## Calculated values of mean nearest-neighbour distance, maximum zone-centre phonon frequency without LO shift and density for crystals that contain silver

For 6 crystals that contain silver I calculated the mean nearest-neighbour distance, maximum zone-centre phonon frequency without LO shift and density with PBE, running the calculations in SIESTA. The results are in the table that follows. Unlike the other columns, the mean atomic mass follows from the formula alone.

| crystal | structure | mean nearest-neighbour distance (Å) | mean atomic mass (u) | max. phonon at Γ, no LO shift (cm⁻¹) | density (g/cm³) |
|---|---|---|---|---|---|
| NbAg7 | Im-3m | 2.86 | 106.0 | 188.2 | 9.79 |
| CuAgSnBi | Pmm2 | 2.73 | 124.8 | 211.3 | 8.91 |
| BaAgBi | P-6m2 | 3.17 | 151.4 | 131.4 | 7.24 |
| LiAgO | P4/mmm | 2.11 | 43.6 | 536.4 | 5.78 |
| AgSe | zinc blende | 2.62 | 93.4 | 154.0 | 5.61 |
| AgS | zinc blende | 2.49 | 70.0 | 203.2 | 4.91 |

The mean nearest-neighbour distance ranges from 2.11 Å for LiAgO to 3.17 Å for BaAgBi. A larger mean nearest-neighbour distance usually goes with a higher mean atomic mass here. Compare NbAg7 with CuAgSnBi. Although NbAg7 has the larger mean nearest-neighbour distance, 2.86 Å against 2.73 Å, its mean atomic mass of 106.0 u is lower than that of CuAgSnBi, 124.8 u.